**Computed density of states near the Fermi level, formation energy and maximum zone-centre phonon frequency without LO shift for crystals of space group P4/mmm**

All entries in the table come from HSE06 calculations in the unnamed plane-wave code and give the density of states near the Fermi level, formation energy and maximum zone-centre phonon frequency without LO shift of 18 crystals of space group P4/mmm.

\begin{tabular}{lrrr}
\hline
crystal & DOS within 0.2 eV of the Fermi level (states/eV per atom) & formation energy (eV/atom) & max. phonon at Γ, no LO shift (cm⁻¹) \\
\hline
InAuPd2 & 0.14 & -0.5871 & 178.58 \\
Ti2Pb2O5 & 0.19 & -2.0688 & 521.22 \\
NbAl5Co4 & 0.27 & -0.4367 & 446.67 \\
Al2CuRu3 & 0.81 & -0.3091 & 320.69 \\
CdPbS2 & 0.07 & -0.5291 & 171.93 \\
In2Rh & 0.38 & -0.5028 & 208.76 \\
Nb3Co2Cu & 0.65 & 0.2358 & 237.84 \\
NiPt2Sn & 0.20 & -0.4634 & 199.34 \\
InAg2Au & 0.22 & -0.1319 & 143.38 \\
InPd2Sn & 0.31 & -0.4232 & 171.04 \\
KSrTi2O6 & 0.36 & -2.7242 & 738.82 \\
In5Ag & 0.41 & 0.0011 & 108.85 \\
Pt4SiGe & 0.20 & -0.7113 & 389.84 \\
AuPdSn4 & 0.36 & -0.2465 & 159.08 \\
Ca2Ti2O5 & 0.11 & -2.9695 & 560.44 \\
TiAlCu2 & 0.38 & -0.2128 & 275.27 \\
KSrNb2O6 & 0.16 & -2.7814 & 755.20 \\
Al2CuPt3 & 0.22 & -0.9293 & 319.73 \\
\hline
\end{tabular}

The formation energy is usually lower where the maximum zone-centre phonon frequency without LO shift is higher. Compared with InAuPd2, Al2CuRu3 has a higher maximum zone-centre phonon frequency without LO shift (320.69 cm⁻¹ versus 178.58 cm⁻¹) and yet a higher formation energy (−0.3091 eV/atom versus −0.5871 eV/atom). The comparison of Nb3Co2Cu with InPd2Sn also runs against the tendency. Nb3Co2Cu has a higher maximum zone-centre phonon frequency without LO shift, 237.84 cm⁻¹ compared with 171.04 cm⁻¹, while its formation energy, 0.2358 eV/atom, is higher than that of InPd2Sn, −0.4232 eV/atom. The 4 crystals that contain oxygen have a mean maximum zone-centre phonon frequency without LO shift of 643.92 cm⁻¹, the others one of 237.93 cm⁻¹.